Below you will find minimum direct gap, electron affinity, surface energy and ionisation energy of 7 films with (010) faces. The numbers come from LDA calculations run in GPAW 26.7.0.

| crystal | crystal structure | film | minimum direct gap (eV) | electron affinity (eV) | surface energy (J/m²) | ionisation energy (eV) |
|---|---|---|---|---|---|---|
| Sb4Te3Se3(010) | Cm | 6.2 Å | 0.31 | 4.5 | 0.5 | 4.8 |
| GeSnTe2(010) | Cm | 4.3 Å | 0.58 | 4.2 | 0.3 | 4.6 |
| SiO2(010) | Cc | 12.8 Å | 1.78 | 4.8 | 1.9 | 6.6 |
| BiSeI(010) | Pnma | 4.2 Å | 1.81 | 4.5 | 0.3 | 6.2 |
| Zn3SeS2(010) | Cc | 11.4 Å | 2.15 | 3.9 | 0.6 | 6.0 |
| MgZn2S3(010) | Cc | 5.7 Å | 2.53 | 3.5 | 0.7 | 6.0 |
| ZrHfO4(010) | Pmmn | 3.5 Å | 3.73 | 2.7 | 1.2 | 6.4 |

- In most cases a larger minimum direct gap goes along with a smaller electron affinity.
- Compare SiO2(010) with Sb4Te3Se3(010): SiO2(010) has the larger minimum direct gap, 1.78 eV against 0.31 eV, and still its electron affinity is larger, 4.8 eV against 4.5 eV.
- Of all the crystals listed, ZrHfO4(010) has the largest minimum direct gap (3.73 eV) and Sb4Te3Se3(010) the smallest (0.31 eV).